### Calculated electron affinity and band gap for films with (10-10) faces that contain tellurium

The values of electron affinity and band gap shown here for 8 films with (10-10) faces that contain tellurium were obtained from calculations with HSE06@PBE, run in GPAW. Before these calculations, all structures were relaxed with PBE.

```
crystal	crystal structure	film	electron affinity (eV)	band gap (eV)
BeTe(10-10)	wurtzite	13.8 Å	2.83	2.8
Mg6Te2SeS3(10-10)	P31m	6.4 Å	2.97	3.4
MgTe(10-10)	wurtzite	12.0 Å	3.12	3.2
ZnTe(10-10)	wurtzite	11.3 Å	3.30	2.4
Zn4TeS3(10-10)	–	13 Å, Te at the surface	3.40	1.5
HgTe(10-10)	P3_221	9.6 Å	3.93	1.2
Pb3Te2Se(10-10)	P-3m1	11.8 Å	3.98	0.9
Zn3Te2O(10-10)	–	11 Å, O at the surface	4.39	1.3
```

Crystals with a larger band gap tend to have a smaller electron affinity, though not in every case. A departure from this pattern is seen for Mg6Te2SeS3(10-10) and BeTe(10-10). Their band gaps are 3.4 eV and 2.8 eV, so Mg6Te2SeS3(10-10) has the larger band gap, but the electron affinities are 2.97 eV and 2.83 eV, so the electron affinity of Mg6Te2SeS3(10-10) is larger. Of all the entries, Mg6Te2SeS3(10-10) reaches the largest band gap and Pb3Te2Se(10-10) the smallest, with 3.4 eV and 0.9 eV respectively.